Maximum atomic spin moment and maximum gap near the Fermi level of sulfur-doped crystals

Calculations with HSE06@PBE in GPAW 26.7.0 give the maximum atomic spin moment and maximum gap near the Fermi level of the 10 sulfur-doped crystals listed here. All structures used here had previously been relaxed with PBEsol.

| crystal | crystal structure | defect | max. spin moment of an atom (μB) | max. gap near the Fermi level (eV) |
|---|---|---|---|---|
| Si2GeN4 | Pm | S-doped, cell of 28 atoms | 0.07 | 2.14 |
| CsI3 | Pnma | S-doped, cell of 32 atoms | 0.18 | 1.30 |
| Si3N4 | P31c | S-doped, cell of 28 atoms | 0.19 | 2.84 |
| Si2N2O | Cmc2_1 | S-doped, cell of 30 atoms | 0.25 | 3.10 |
| Rb2ICl | P4/mmm | S-doped, cell of 32 atoms | 0.39 | 2.89 |
| CsBrF4 | Immm | S-doped, cell of 24 atoms | 0.40 | 3.17 |
| CsHClF | Ima2 | S-doped, cell of 32 atoms | 0.42 | 2.88 |
| BaClF | P4/nmm | S-doped, cell of 24 atoms | 0.43 | 3.66 |
| MgF2 | Pa-3 | S-doped, cell of 24 atoms | 0.44 | 3.59 |
| AlH6ClO4 | C2/c | S-doped, cell of 48 atoms | 0.45 | 3.58 |

Crystals with a larger maximum atomic spin moment tend to have a larger maximum gap near the Fermi level as well. One counterexample is S-doped CsHClF, whose maximum atomic spin moment of 0.42 μB is larger than that of S-doped Si2N2O (0.25 μB), although its maximum gap near the Fermi level, 2.88 eV, is smaller than the 3.10 eV of S-doped Si2N2O. The same holds for S-doped AlH6ClO4 and S-doped BaClF: although S-doped AlH6ClO4 has a larger maximum atomic spin moment, 0.45 μB compared with 0.43 μB, its maximum gap near the Fermi level (3.58 eV) is smaller than that of S-doped BaClF (3.66 eV).